## Density of states near the Fermi level and work function across single layers

The table holds calculated density of states near the Fermi level and work function for 10 single layers. All runs used MS2 in GPAW. All calculations start from structures relaxed with PBE.

| crystal | DOS within 0.2 eV of the Fermi level (states/eV per atom) | work function (eV) |
|---|---|---|
| VSe2 | 0.43 | 5.162 |
| ReWSe4 | 0.41 | 4.391 |
| GeSnTe4 | 0.60 | 5.157 |
| ReWS4 | 0.52 | 4.439 |
| HfSnTe4 | 0.30 | 5.377 |
| TaWS4 | 0.39 | 5.998 |
| GePbSe2S2 | 0.22 | 5.994 |
| TiReSe4 | 0.34 | 5.399 |
| TaBiSe4 | 0.28 | 5.624 |
| PtWTe4 | 0.77 | 4.268 |

PtWTe4 has the highest density of states near the Fermi level here (0.77 states/eV per atom), while GePbSe2S2 has the lowest (0.22 states/eV per atom). Where the work function is larger, the density of states near the Fermi level is usually lower. Compare GeSnTe4 with ReWSe4: GeSnTe4 has the larger work function (5.157 eV versus 4.391 eV), but a density of states near the Fermi level (0.60 states/eV per atom) that is higher than that of ReWSe4 (0.41 states/eV per atom). The crystals that contain tellurium, 3 in number, average 0.56 states/eV per atom in density of states near the Fermi level, while the rest average 0.37 states/eV per atom.